Listed here are 12 films that contain hafnium, each with its band gap and ionisation energy as calculated in GPAW 26.7.0 at the HSE06@PBE level. The crystal structures used here had been relaxed beforehand with PBE.

```
crystal          crystal structure                    film  band gap (eV)  ionisation energy (eV)
HfZnSb2(11-20)                 R3m                   4.5 Å          1.190                    5.26
MgHfN2(110)                  I-42d                   8.6 Å          2.372                    4.71
HfO2(100)                 P4_2/mnm                  12.1 Å          5.812                    8.98
ZrHfO4(100)                   Pmmn                   5.4 Å          4.414                    6.07
HfSnS4(110)                   Imma                  10.4 Å          1.878                    6.87
HfGeTe4(110)                Cmc2_1                   7.7 Å          0.983                    5.08
Hf2Ge3O10(001)                   –  7 Å, Hf at the surface          3.016                    5.14
Hf3W2O10(001)                    –   8 Å, W at the surface          1.485                    4.47
HfCdO3(001)                   C2/m                  21.2 Å          3.975                    7.31
Y2HfO5(001)                   Cmcm                  16.3 Å          4.540                    5.60
HfSiC2(11-20)                  R3m                   8.3 Å          1.424                    4.16
CaHfO2F2(11-20)                R3m                   7.4 Å          5.707                    6.95
```

HfO2(100) shows the highest ionisation energy in this set, 8.98 eV, and HfSiC2(11-20) the lowest, 4.16 eV. As a rule of thumb for this table, a larger band gap goes along with a higher ionisation energy, though not in every case. One exception to this is MgHfN2(110), which has a larger band gap than HfZnSb2(11-20) (2.372 eV against 1.190 eV), yet its ionisation energy of 4.71 eV is lower than the 5.26 eV of HfZnSb2(11-20). A similar band gap does not guarantee a similar ionisation energy, as HfO2(100) and CaHfO2F2(11-20) show. Their band gap values are 5.812 eV and 5.707 eV, but their ionisation energy values are 8.98 eV and 6.95 eV.